Values of Young's modulus, bulk modulus and mean nearest-neighbour distance in crystals that contain tin

The table covers 11 crystals that contain tin. Their Young's modulus, bulk modulus and mean nearest-neighbour distance were obtained from calculations with rigid-ion Morse in LAMMPS.

| crystal | Young's modulus (GPa) | bulk modulus (GPa) | mean nearest-neighbour distance (Å) |
|---|---|---|---|
| Zr2GeSnO8 (P2/m) | 316 | 253.50 | 1.9878 |
| Zr4Ti3SnO16 (Pmm2) | 292 | 243.22 | 2.0210 |
| ZrGeSn2O8 (Pm) | 313 | 240.19 | 1.9821 |
| Ti2GeSnO8 (Pmmm) | 336 | 237.26 | 1.9313 |
| ZrSnO4 (Cmmm) | 299 | 236.41 | 2.0581 |
| SiGeSn6O16 (Immm) | 318 | 231.22 | 1.9438 |
| Ba2SrZr2SnO9 (P3m1) | 245 | 169.99 | 2.2404 |
| Ca2TiSnO6 (P4/mmm) | 249 | 166.71 | 2.0975 |
| Sr2ZrSnO6 (P4/m) | 237 | 155.54 | 2.1781 |
| Mg3ZnSn2O8 (Pm) | 150 | 140.00 | 2.0143 |
| Ba3SnO5 (I4/mcm) | 77 | 52.09 | 2.2890 |

Ti2GeSnO8 has the highest Young's modulus in the table (336 GPa), and Ba3SnO5 has the lowest Young's modulus (77 GPa). Young's modulus and mean nearest-neighbour distance mostly move in opposite directions in this set. Compare Ca2TiSnO6 and Mg3ZnSn2O8: Young's modulus 249 GPa and 150 GPa, mean nearest-neighbour distance 2.0975 Å and 2.0143 Å. Despite the higher Young's modulus, Ca2TiSnO6 has the larger mean nearest-neighbour distance. Splitting the table into the 4 crystals that contain germanium and the rest gives mean Young's moduli of 321 GPa and 221 GPa.